For 6 crystals of space group Pmm2, the table gives the bulk modulus, mean nearest-neighbour distance and Young's modulus. The values come from calculations with EAM, carried out in LAMMPS 22 Jul 2025.

```
crystal      bulk modulus (GPa)  mean nearest-neighbour distance (Å)  Young's modulus (GPa)
TiAlAg6                   101.7                               2.8752                  83.22
FeNiCuPd                  141.1                               2.5540                 113.99
ZrPd6Mo                   158.7                               2.7851                  78.22
Fe2CoNi3Pt2               181.0                               2.5039                 144.34
Ni2PdPt                   183.8                               2.5626                 104.79
Co2NiCuPt2                195.6                               2.5360                 149.15
```

On the whole, the crystals with the larger mean nearest-neighbour distance are those with the lower Young's modulus. TiAlAg6 and ZrPd6Mo form an exception. The mean nearest-neighbour distance of TiAlAg6 (2.8752 Å) is larger than that of ZrPd6Mo (2.7851 Å). Even so, the Young's modulus of TiAlAg6 (83.22 GPa) is higher than that of ZrPd6Mo (78.22 GPa).

Such calculations cannot establish that all of these crystals can be made. Some of them have only been described on paper.